Here you will find 10 point defects in crystals that contain silicon with their maximum gap near the Fermi level, change in volume per atom and distance to the site's neighbours, each value calculated using PBE as implemented in VASP 6.6.1.

```
crystal,crystal structure,defect,max. gap near the Fermi level (eV),change in volume (%),mean distance to neighbours (Å)
SiGeO4,I-4,"B-doped, cell of 30 atoms",4.126,-4.2,1.468
TiSiO4,F-43m,12.5% Al,3.936,1.4,1.748
ZrHfSi2O8,I-4,"B-doped, cell of 24 atoms",3.893,-2.3,1.524
Si3N4,I-43d,6.25% O,3.623,1.0,1.836
Si2SnO6,C2,"Ga-doped, cell of 36 atoms",3.187,-0.7,1.847
LuNbSi2O8,I-4m2,"Ge-doped, cell of 48 atoms",2.764,1.0,1.760
SiC,P6_3mc,"Sb-doped, cell of 32 atoms",1.978,3.1,2.082
Zr2TiSiO8,I-4m2,"V-doped, cell of 36 atoms",1.372,-2.1,2.153
ZrSi2Ge3N8,Imm2,"Bi-doped, cell of 28 atoms",0.525,5.2,2.267
Si5Sn,P2/m,"Sb-doped, cell of 24 atoms",0.203,-0.5,2.657
```

Of all entries, Sb-doped Si5Sn has the largest distance to the site's neighbours (2.657 Å) and B-doped SiGeO4 has the smallest distance to the site's neighbours (1.468 Å). The maximum gap near the Fermi level mostly runs against the distance to the site's neighbours. Crystals whose distance to the site's neighbours is larger generally show a smaller maximum gap near the Fermi level. Compare TiSiO4 with 12.5% Al with B-doped ZrHfSi2O8. The distance to the site's neighbours is 1.748 Å for TiSiO4 with 12.5% Al and 1.524 Å for B-doped ZrHfSi2O8, so TiSiO4 with 12.5% Al has the larger distance to the site's neighbours. Even so, its maximum gap near the Fermi level is larger: 3.936 eV against 3.893 eV. For the 6 entries that contain oxygen, the distance to the site's neighbours averages 1.750 Å. For all other entries the average is 2.211 Å.